Mean nearest-neighbour distance, minimum direct gap and electron affinity of films with (11-20) faces that contain phosphorus

Listed are 12 films with (11-20) faces that contain phosphorus. For each, mean nearest-neighbour distance, minimum direct gap and electron affinity were calculated with PBE, using CP2K.

<table>
<tr><th>crystal</th><th>crystal structure</th><th>film</th><th>mean nearest-neighbour distance (Å)</th><th>minimum direct gap (eV)</th><th>electron affinity (eV)</th></tr>
<tr><td>GaInSbP(11-20)</td><td>R3m</td><td>6.4 Å</td><td>2.55</td><td>0.34</td><td>4.62</td></tr>
<tr><td>Pb2PF(11-20)</td><td>R-3m</td><td>8.3 Å</td><td>2.53</td><td>0.41</td><td>3.59</td></tr>
<tr><td>Cd4BiPCl2(11-20)</td><td>–</td><td>9 Å, Bi at the surface</td><td>2.59</td><td>0.55</td><td>4.16</td></tr>
<tr><td>Cd4SbPCl2(11-20)</td><td>–</td><td>9 Å, Sb at the surface</td><td>2.58</td><td>0.63</td><td>4.36</td></tr>
<tr><td>Ga2AsP(11-20)</td><td>R3m</td><td>5.9 Å</td><td>2.40</td><td>0.71</td><td>4.78</td></tr>
<tr><td>Cd2PCl(11-20)</td><td>–</td><td>9 Å, P at the surface</td><td>2.52</td><td>0.81</td><td>4.49</td></tr>
<tr><td>GaIn2As2P(11-20)</td><td>P3m1</td><td>6.3 Å</td><td>2.52</td><td>0.90</td><td>4.48</td></tr>
<tr><td>InBP2(11-20)</td><td>R3m</td><td>3.6 Å</td><td>2.05</td><td>1.20</td><td>4.28</td></tr>
<tr><td>GaInAsP(11-20)</td><td>P3m1</td><td>6.1 Å</td><td>2.47</td><td>1.22</td><td>4.36</td></tr>
<tr><td>Al2AsP(11-20)</td><td>R3m</td><td>9.9 Å</td><td>2.39</td><td>1.30</td><td>4.62</td></tr>
<tr><td>ZnSnAsP(11-20)</td><td>R3m</td><td>4.1 Å</td><td>2.45</td><td>1.33</td><td>4.28</td></tr>
<tr><td>AlBPN(11-20)</td><td>P3m1</td><td>11.1 Å</td><td>1.73</td><td>1.56</td><td>3.50</td></tr>
</table>

- Minimum direct gap and mean nearest-neighbour distance tend to move in opposite directions across the table.
- ZnSnAsP(11-20) and InBP2(11-20) do not follow this tendency. The minimum direct gap of ZnSnAsP(11-20) is larger (1.33 eV vs. 1.20 eV), yet its mean nearest-neighbour distance is larger than that of InBP2(11-20) (2.45 Å vs. 2.05 Å).
- With minimum direct gap values of 1.20 eV and 1.22 eV, InBP2(11-20) and GaInAsP(11-20) are close in minimum direct gap. Their mean nearest-neighbour distance differs clearly: 2.05 Å against 2.47 Å.